### Mean nearest-neighbour distance, formation energy and density of states near the Fermi level across crystals that contain zirconium

The following table covers 8 crystals that contain zirconium and gives their mean nearest-neighbour distance, formation energy and density of states near the Fermi level as calculated with PBEsol in GPAW. Some of these crystals exist only on paper, and calculations of this kind do not show whether all of them can be made.

```
crystal       structure  mean nearest-neighbour distance (Å)  formation energy (eV/atom)  DOS within 0.2 eV of the Fermi level (states/eV per atom)
Zr3HfSi2Ge2          Pm                                2.626                       −0.93                                                        0.3
Zr2CuPt          P4/mmm                                2.821                       −0.55                                                        0.9
Zr2NiPt          P4/mmm                                2.789                       −0.64                                                        1.1
ZrTiC2             Pmmn                                2.202                       −0.86                                                        0.1
Zr3Pt          P6_3/mmc                                2.905                       −0.42                                                        1.1
Sr2Zr2Te3Se3       Amm2                                2.851                       −1.27                                                        0.2
MgZrRuSn          F-43m                                2.866                       −0.24                                                        0.5
ZrTi3N4           Pm-3m                                2.157                       −1.86                                                        0.4
```

Crystals with a larger mean nearest-neighbour distance mostly have a higher formation energy as well. The trend fails for Sr2Zr2Te3Se3 against Zr2NiPt: Sr2Zr2Te3Se3 leads in mean nearest-neighbour distance (2.851 Å against 2.789 Å), but its formation energy is lower (−1.27 eV/atom against −0.64 eV/atom).